## The effective hole mass and band gap of crystals of space group P4/mmm

The following table gives the calculated effective hole mass and band gap of 6 crystals of space group P4/mmm. The calculations were carried out with rev-vdW-DF2 in VASP.

```
crystal    hole mass (mₑ)  band gap (eV)
MgO                   2.6          1.820
Sc2BiBrO4             1.3          2.233
K2CdBr2F2             0.9          2.781
Sc2BiIO4              0.9          2.108
K2CdI2F2              0.8          2.352
TaAlPb2O6             0.5          1.499
```

The largest band gap in the table is found for K2CdBr2F2 (2.781 eV), and the smallest band gap for TaAlPb2O6 (1.499 eV). The band gap and the effective hole mass do not appear to be related in any clear way for the crystals listed here.